Using PBEsol in VASP, we calculated the elastic constant C11 and Poisson's ratio of 14 crystals that contain scandium, and the results are collected in the table below.

| crystal | structure | C11 (GPa) | Poisson's ratio |
|---|---|---|---|
| ScAuTe2 | R-3m | 41.21 | 0.40 |
| ScGaO3 | R3c | 328.36 | 0.32 |
| ScAs | rock salt | 214.86 | 0.24 |
| Sc3AlC | Pm-3m | 234.23 | 0.18 |
| LaScAl2O6 | Fm-3m | 386.21 | 0.23 |
| MgScAg2 | Heusler | 105.31 | 0.33 |
| Sc2AgAu | Heusler | 135.25 | 0.34 |
| Y3ScB8 | P6/mmm | 403.40 | 0.14 |
| Y3ScP4 | Pm-3m | 224.06 | 0.22 |
| Sc3AlN4 | P4/mmm | 442.03 | 0.19 |
| ScTaSiGeO8 | I-4m2 | 383.80 | 0.31 |
| ScAg2 | I4/mmm | 124.47 | 0.33 |
| Sc3Al2InN6 | P31m | 260.86 | 0.33 |
| Sc2GaInN4 | R-3m | 388.80 | 0.29 |

- The elastic constant C11 and the Poisson's ratio pull in opposite directions for most of these crystals, a higher elastic constant C11 generally coming with a lower Poisson's ratio.
- One pair that breaks the pattern is Sc2GaInN4 and Sc3AlC. Although Sc2GaInN4 has a higher elastic constant C11 (388.80 GPa, compared with 234.23 GPa for Sc3AlC), its Poisson's ratio is higher (0.29, compared with 0.18).
- ScTaSiGeO8 and Y3ScP4 break the pattern too: ScTaSiGeO8 has the higher elastic constant C11 (383.80 GPa against 224.06 GPa), yet its Poisson's ratio, at 0.31, is higher than that of Y3ScP4 (0.22).
- A mean Poisson's ratio of 0.33 for the 3 crystals that contain silver compares with 0.26 for all the others.